The numbers below are calculated, not measured: surface energy, mean nearest-neighbour distance, electron affinity and ionisation energy for 9 films with (11-20) faces that contain nitrogen, obtained with LDA in Quantum ESPRESSO.

```
crystal          crystal structure   film  surface energy (J/m²)  mean nearest-neighbour distance (Å)  electron affinity (eV)  ionisation energy (eV)
GaInAsN(11-20)                P3m1  7.1 Å                   0.03                               2.1315                   4.523                     4.8
InN(11-20)                wurtzite  7.0 Å                   1.61                               2.0728                   5.133                     5.6
YScAlN3(11-20)                P3m1  9.5 Å                   2.25                               2.0303                   2.575                     3.4
Sc2InN3(11-20)                P3m1  6.9 Å                   1.75                               2.0224                   3.081                     4.4
ScGaN2(11-20)                 R-3m  9.3 Å                   2.47                               2.0193                   3.169                     4.3
YSc2AlN4(11-20)                R3m  6.3 Å                   2.41                               1.9963                   2.580                     3.7
GaInN2(11-20)                 P3m1  8.3 Å                   1.58                               1.9379                   4.897                     5.7
ScAlN2(11-20)                  R3m  9.7 Å                   1.68                               1.8988                   2.458                     4.5
B2PN(11-20)                    R3m  5.8 Å                   0.38                               1.5628                   4.473                     5.5
```

The highest surface energy in the table belongs to ScGaN2(11-20) (2.47 J/m²). The lowest belongs to GaInAsN(11-20) (0.03 J/m²). Looking down the columns, crystals with a higher surface energy usually show a lower ionisation energy. Compare InN(11-20) with GaInAsN(11-20). Although InN(11-20) has the higher surface energy, 1.61 J/m² against 0.03 J/m², its ionisation energy of 5.6 eV is higher than that of GaInAsN(11-20), 4.8 eV.